## Calculated maximum shift of a host atom and outward shift of the neighbours for point defects in crystals that contain cobalt

Below are 7 point defects in crystals that contain cobalt. For each, the table gives maximum shift of a host atom and outward shift of the neighbours as calculated with MEAM in LAMMPS 22 Jul 2025.

| crystal | crystal structure | defect | max. shift of a host atom (Å) | mean outward shift of neighbours (Å) |
|---|---|---|---|---|
| CoNi | R-3m | Co-on-Ni antisite, cell of 32 atoms | 0.00 | 0.000 |
| FeCo | Cmmm | Fe-on-Co antisite, cell of 32 atoms | 0.03 | 0.017 |
| Co2Pd | Immm | Pd vacancy, cell of 26 atoms | 0.05 | -0.030 |
| MnCoNi6 | P4/mmm | Ni-on-Mn antisite, cell of 32 atoms | 0.02 | -0.014 |
| MnCo2Ni | Pmm2 | Ni-on-Co antisite (next to 6 Co, 4 Mn and 2 Ni), cell of 32 atoms | 0.01 | 0.003 |
| MnCo4Ni3 | P-4m2 | Mn vacancy, cell of 31 atoms | 0.02 | -0.009 |
| CoPd3 | Cu3Au type | Pd-on-Co antisite, cell of 32 atoms | 0.04 | 0.037 |

Sorting by outward shift of the neighbours does not put the maximum shift of a host atom in any clear order. Outward shift of the neighbours ranges from -0.030 Å for the Pd vacancy in Co2Pd to 0.037 Å for the Pd-on-Co antisite in CoPd3.